Using SevenNet at the SevenNet-l3i5 level, we obtain the Debye temperature, mean nearest-neighbour distance and shear modulus for 11 crystals that contain niobium. The table below summarizes them.

```json
[
  {"crystal": "Zr3NbO8", "structure": "Amm2", "elastic Debye temperature (K)": 417, "mean nearest-neighbour distance (Å)": 2.0823, "shear modulus (GPa)": 47},
  {"crystal": "TaNbN2", "structure": "P321", "elastic Debye temperature (K)": 493, "mean nearest-neighbour distance (Å)": 2.0959, "shear modulus (GPa)": 121},
  {"crystal": "Nb5Ga2W", "structure": "P-4m2", "elastic Debye temperature (K)": 338, "mean nearest-neighbour distance (Å)": 2.6426, "shear modulus (GPa)": 65},
  {"crystal": "Li2NbBiO6", "structure": "P4/m", "elastic Debye temperature (K)": 485, "mean nearest-neighbour distance (Å)": 2.0991, "shear modulus (GPa)": 63},
  {"crystal": "HfNbSiC", "structure": "R3m", "elastic Debye temperature (K)": 413, "mean nearest-neighbour distance (Å)": 2.3546, "shear modulus (GPa)": 81},
  {"crystal": "K6TaNbO16", "structure": "C2", "elastic Debye temperature (K)": 264, "mean nearest-neighbour distance (Å)": 1.8613, "shear modulus (GPa)": 13},
  {"crystal": "Cs2TaNbO6", "structure": "P4/mmm", "elastic Debye temperature (K)": 520, "mean nearest-neighbour distance (Å)": 2.2443, "shear modulus (GPa)": 108},
  {"crystal": "NaNb2CuO6", "structure": "R3", "elastic Debye temperature (K)": 387, "mean nearest-neighbour distance (Å)": 1.9776, "shear modulus (GPa)": 35},
  {"crystal": "Li2NbVO6", "structure": "R-3", "elastic Debye temperature (K)": 665, "mean nearest-neighbour distance (Å)": 1.9319, "shear modulus (GPa)": 78},
  {"crystal": "NbP", "structure": "rock salt", "elastic Debye temperature (K)": 326, "mean nearest-neighbour distance (Å)": 2.5402, "shear modulus (GPa)": 38},
  {"crystal": "Ti2NbP2C", "structure": "P3m1", "elastic Debye temperature (K)": 504, "mean nearest-neighbour distance (Å)": 2.3412, "shear modulus (GPa)": 69}
]
```

For the Debye temperature, Li2NbVO6 marks the upper end of the table at 665 K, and K6TaNbO16 marks the lower end at 264 K. Crystals with a higher Debye temperature mostly have a higher shear modulus as well. Li2NbVO6 and TaNbN2 depart from the trend. With a Debye temperature of 665 K, Li2NbVO6 exceeds TaNbN2 (493 K), yet the shear modulus of Li2NbVO6, 78 GPa, is lower than that of TaNbN2, 121 GPa. Consider TaNbN2 and Li2NbBiO6. Their Debye temperature nearly coincides at 493 K and 485 K, while the shear modulus takes the distinct values 121 GPa and 63 GPa.